# Maximum gap near the Fermi level and maximum atomic spin moment in hydrogen interstitials

None of the numbers in this table were measured. They are the maximum gap near the Fermi level and maximum atomic spin moment of 13 hydrogen interstitials, computed with PBEsol in GPAW.

| crystal | crystal structure | defect | max. gap near the Fermi level (eV) | max. spin moment of an atom (μB) |
|---|---|---|---|---|
| ZnSe | wurtzite | H interstitial, cell of 37 atoms | 0.48 | 0.152 |
| CrF3 | R-3c | H interstitial, cell of 33 atoms | 0.93 | 2.895 |
| Li3SbS3 | R-3 | H interstitial, cell of 29 atoms | 1.16 | 0.263 |
| TaCu3S4 | P-43m | H interstitial, cell of 33 atoms | 1.35 | 0.312 |
| C | P6_3/mmc | H interstitial, cell of 49 atoms | 1.46 | 0.200 |
| Ba2BrClF2 | P4mm | H interstitial, cell of 25 atoms | 1.53 | 0.208 |
| Rb2IBr | P4/mmm | H interstitial, cell of 33 atoms | 1.70 | 0.205 |
| Cs2NaAlCl6 | Fm-3m | H interstitial, cell of 31 atoms | 1.83 | 0.138 |
| RbH | rock salt | H interstitial, cell of 33 atoms | 1.96 | 0.027 |
| LiCl | rock salt | H interstitial, cell of 33 atoms | 2.61 | 0.208 |
| Si5GeN8 | Pm | H interstitial, cell of 29 atoms | 2.86 | 0.166 |
| Si3CO8 | C2 | H interstitial, cell of 25 atoms | 2.93 | 0.265 |
| LiHS | Ama2 | H interstitial, cell of 49 atoms | 3.21 | 0.321 |

The maximum gap near the Fermi level ranges from 0.48 eV for the H interstitial in ZnSe up to 3.21 eV for the H interstitial in LiHS. Among these crystals, no consistent link between the maximum gap near the Fermi level and the maximum atomic spin moment stands out.